**A comparison of minimum direct gaps across crystals that contain tin**

Calculations with PBE in CP2K provide the minimum direct gaps of the 15 crystals that contain tin shown in the table below. The structures used here are those obtained from a previous relaxation with PBEsol. Unlike the other quantities, the mean atomic mass is not calculated but derived from the chemical formula.

| crystal | structure | minimum direct gap (eV) | mean atomic mass (u) |
|---|---|---|---|
| GeSnTe2 | R3m | 0.21 | 112 |
| Ge3Sn3N8 | R-3m | 0.57 | 49 |
| HfSn3O8 | Pmmm | 0.98 | 55 |
| CaSn2PbO6 | R3m | 1.18 | 58 |
| Mg2SnS3 | Immm | 1.18 | 44 |
| Li2SnO2 | P-3m1 | 1.19 | 33 |
| Ti2GeSnO8 | Immm | 1.48 | 35 |
| GeSn3O8 | Cm | 1.54 | 46 |
| Nb2SnPb3O9 | P-3m1 | 1.63 | 71 |
| HfTiSn2O6 | Fm-3m | 1.77 | 56 |
| TiSiGeSnO8 | Imm2 | 1.90 | 33 |
| Hf2SnO6 | Immm | 2.11 | 64 |
| SnSiO4 | P2 | 2.87 | 35 |
| SrCaZrSnO6 | P4mm | 3.10 | 43 |
| BaSrZrSnO6 | P4_2/m | 4.14 | 53 |

- Comparing the mean atomic mass with the minimum direct gap across the table reveals no consistent pattern.
- At the extremes of the table are BaSrZrSnO6, whose minimum direct gap of 4.14 eV is the largest minimum direct gap listed, and GeSnTe2, whose minimum direct gap of 0.21 eV is the smallest minimum direct gap.
- Separating out the 12 crystals that contain oxygen gives a mean minimum direct gap of 1.99 eV for this group and 0.65 eV for the others.